**Calculated mean nearest-neighbour distance, net spin moment per atom and formation energy of crystals that contain vanadium**

This table holds 10 crystals that contain vanadium. Each row gives the mean nearest-neighbour distance, net spin moment per atom and formation energy, calculated with r2SCAN in the unnamed plane-wave code.

| crystal | mean nearest-neighbour distance (Å) | net moment per atom (μB) | formation energy (eV/atom) |
|---|---|---|---|
| Hf2TiVO8 (Cm) | 1.888 | 0.08 | −3.298 |
| Zr2NbVO8 (I-4) | 1.954 | 0.17 | −3.237 |
| V2GeO4F2 (Pnma) | 1.842 | 0.44 | −2.573 |
| VSnO4 (Pmn2_1) | 1.926 | 0.17 | −2.121 |
| VPbO2 (R-3m) | 2.153 | 0.46 | −1.840 |
| MgVN2 (P3m1) | 1.994 | 0.25 | −0.962 |
| V2Co4Si3Ge (Amm2) | 2.313 | 0.54 | −0.184 |
| VCo (CsCl type) | 2.502 | 0.98 | −0.171 |
| V2Zn5Pt (C222) | 2.651 | 0.52 | −0.125 |
| VSi (zinc blende) | 2.406 | 0.50 | 1.009 |

- V2GeO4F2 shows the smallest mean nearest-neighbour distance, 1.842 Å. V2Zn5Pt shows the largest, 2.651 Å.
- Crystals with a higher formation energy mostly have a larger mean nearest-neighbour distance as well.
- An exception is V2GeO4F2 against Hf2TiVO8: V2GeO4F2 has the higher formation energy of the two (−2.573 eV/atom against −3.298 eV/atom), yet its mean nearest-neighbour distance of 1.842 Å is smaller than that of Hf2TiVO8 (1.888 Å).